## Results for nitrogen-doped crystals: distance to the site's neighbours and gap between filled and empty levels

Calculations with PBEsol in the unnamed plane-wave code gave the distance to the site's neighbours and gap between filled and empty levels of 17 nitrogen-doped crystals. These values are collected in the table.

```
crystal     crystal structure                                                              defect  mean distance to neighbours (Å)  gap between filled and empty levels (eV)
Y2TaNbO8                   C2                                           N-doped, cell of 24 atoms                             1.93                                     0.485
Ba2ZrTiO6                P4mm                                           N-doped, cell of 40 atoms                             1.90                                     0.000
Cd5SeS4                   R3m                                           N-doped, cell of 30 atoms                             2.16                                     0.000
CdGeP2                  I-42d                                           N-doped, cell of 32 atoms                             2.13                                     0.534
TiSiC2                   P3m1                                           N-doped, cell of 48 atoms                             1.95                                     0.000
LaSc2RuO6                  R3                                           N-doped, cell of 40 atoms                             2.06                                     0.000
InCu7O4                  C2/m                                           N-doped, cell of 24 atoms                             1.81                                     0.000
Sn3Te2Se                P-3m1                                           N-doped, cell of 24 atoms                             2.82                                     0.000
ZnSnP2                  I-42d                                           N-doped, cell of 32 atoms                             2.12                                     0.315
Al4SnO8                  C2/m                                           N-doped, cell of 39 atoms                             1.99                                     0.463
MgTiO3                      –                                    N-doped, sheet, cell of 30 atoms                             2.01                                     0.687
GaCuO2               P6_3/mmc                                           N-doped, cell of 32 atoms                             1.91                                     0.000
AlGa7As8                   Pm                                           N-doped, cell of 32 atoms                             2.04                                     0.103
SrTiO3                 P4/mmm  N-doped, +1.5% biaxial strain in the (001) plane, cell of 30 atoms                             1.94                                     0.198
CaV2O5                   Pmmn                                           N-doped, cell of 32 atoms                             1.60                                     0.088
Al2Ga2As3P              P-4m2                                           N-doped, cell of 32 atoms                             2.01                                     0.375
TaNbO5                     Pm                                           N-doped, cell of 28 atoms                             1.98                                     0.567
```

Knowing the gap between filled and empty levels of a crystal in this table says little about its distance to the site's neighbours. Split the table in two. The 3 crystals that contain phosphorus average 0.408 eV in gap between filled and empty levels. The others average 0.185 eV.